Crystals that contain germanium: transverse speed of sound and mean nearest-neighbour distance

Transverse speed of sound and mean nearest-neighbour distance were calculated for 13 crystals that contain germanium with PET-OMAD-S in UPET and are collected below.

```
crystal                transverse speed of sound (km/s)  mean nearest-neighbour distance (Å)
GeTe (NiAs type)                                    2.1                                 2.97
Ge2SnTe2Se (P3m1)                                   2.0                                 2.85
Ge2TeSe (Pm)                                        2.0                                 2.66
ZnGeSb2 (I-42d)                                     2.1                                 2.62
Hf4SiGe3S4 (I-42m)                                  2.9                                 2.61
Ti2SiGe (C2/m)                                      2.6                                 2.60
SiGeSe2S2 (C2)                                      1.9                                 2.21
Ca3Ga3Ge2SnH3 (R3)                                  2.6                                 2.10
Si4GeC (P-1)                                        4.5                                 2.00
SiGe5N8 (R-3m)                                      5.5                                 1.90
SiGe4SnN8 (Pm)                                      3.7                                 1.82
SiGePbN4 (I2_12_12_1)                               3.0                                 1.82
Si3Ge3N8 (P3)                                       5.0                                 1.76
```

Crystals with a larger mean nearest-neighbour distance mostly have a lower transverse speed of sound. GeTe vs SiGeSe2S2: the mean nearest-neighbour distance of GeTe is larger (2.97 Å vs 2.21 Å), its transverse speed of sound higher (2.1 km/s vs 1.9 km/s). Contrary to the trend. Si4GeC against SiGePbN4 is a further case. The mean nearest-neighbour distance of Si4GeC is larger (2.00 Å against 1.82 Å), while its transverse speed of sound, at 4.5 km/s, is higher than the 3.0 km/s found for SiGePbN4. The highest transverse speed of sound belongs to SiGe5N8 (5.5 km/s) and the lowest to SiGeSe2S2 (1.9 km/s).